**Volume per atom, band gap and density of crystals of space group Pnnm**

We calculated the volume per atom, band gap and density of 6 crystals of space group Pnnm. The method was LDA, and the runs were done in the unnamed plane-wave code. One column is different. The mean atomic mass comes from the formula, not from the calculations. Measured volumes are usually a little larger than those from LDA. So densities from LDA are slightly too high.

```
crystal,volume per atom (Å³),mean atomic mass (u),band gap (eV),density (g/cm³)
Al2SiO5,10.5,20,5.0,3.2
Al2O3,13.1,20,3.5,2.6
CO2,8.2,15,0.7,3.0
FeSe2,15.5,71,0.3,7.6
FeAs2,14.3,69,0.2,7.9
FeB4,6.9,20,0.0,4.8
```

In the table, FeSe2 has the largest volume per atom. That value is 15.5 Å³. At the other end sits FeB4, with 6.9 Å³. The volume per atom and the mean atomic mass tend to move together. A larger volume per atom usually comes with a higher mean atomic mass. There can be exceptions. CO2 and FeB4 break the pattern. The volume per atom of CO2 is larger: 8.2 Å³ against 6.9 Å³. But its mean atomic mass is lower: 15 u against 20 u.